The table below lists 10 crystals of the CdI2 type with their volume per atom, minimum optical phonon frequency, Fermi velocity and lattice parameter c, all calculated with r2SCAN in VASP 6.6.1.

| crystal | volume per atom (Å³) | min. optical phonon at Γ (cm⁻¹) | mean Fermi velocity (×10⁵ m/s) | c (Å) |
|---|---|---|---|---|
| BaSi2 | 25.514 | 139 | 5.7 | 5.378 |
| PdTe2 | 25.080 | 73 | 6.5 | 5.251 |
| CaSi2 | 21.482 | 180 | 6.5 | 4.950 |
| Al2In | 19.462 | 45 | 13.6 | 7.445 |
| Al2Cd | 18.135 | 65 | 12.7 | 7.378 |
| WMo2 | 15.704 | 182 | 8.0 | 2.731 |
| Ag2O | 14.244 | 127 | 3.8 | 4.876 |
| Mo2C | 12.530 | 192 | 6.5 | 4.650 |
| Co2Rh | 12.108 | 104 | 3.7 | 6.209 |
| MnFe2 | 10.103 | 147 | 3.0 | 5.942 |

Crystals with a larger lattice parameter c tend to have a lower minimum optical phonon frequency, though not in every case. For MnFe2 against PdTe2 it works the other way: the larger lattice parameter c belongs to MnFe2 (5.942 Å against 5.251 Å), but the minimum optical phonon frequency of MnFe2 is higher (147 cm⁻¹ against 73 cm⁻¹).